Change in volume per atom and distance to the site's neighbours for a set of point defects in crystals that contain gallium

The change in volume per atom and distance to the site's neighbours of 9 point defects in crystals that contain gallium were obtained from PET-OMAD-S calculations run in UPET 0.3.1, and the results are tabulated here.

```
crystal    crystal structure                      defect  change in volume (%)  mean distance to neighbours (Å)
Al2GaN3                 Pmmm  Sc-doped, cell of 48 atoms                  1.43                           2.1540
Nb2GaC              P6_3/mmc  Cd-doped, cell of 32 atoms                  1.03                           3.0008
Ga2SbP                   R3m                    7.14% Cd                  0.87                           2.6357
Ga4InN5                  R3m  Zn-doped, cell of 30 atoms                  0.26                           2.0343
AlGa2N3                   R3  Ge-doped, cell of 48 atoms                 -0.12                           1.8915
GaIn5As6               P-4m2  Zn-doped, cell of 48 atoms                 -0.15                           2.4796
ZrGa2                   Cmmm                    12.5% Hf                 -0.25                           2.9163
GaInBi2                 R-3m  Ge-doped, cell of 28 atoms                 -0.89                           2.9896
AlGa2As2P                 Pm   N-doped, cell of 24 atoms                 -4.62                           2.0620
```

The calculated distance to the site's neighbours was largest for Cd-doped Nb2GaC (3.0008 Å) and smallest for Ge-doped AlGa2N3 (1.8915 Å). The changes in volume per atom did not follow the distances to the site's neighbours in any clear way. The distance to the site's neighbours of Zn-doped Ga4InN5, 2.0343 Å, was close to that of N-doped AlGa2As2P, 2.0620 Å. Their changes in volume per atom differed clearly, however: 0.26 % against -4.62 %.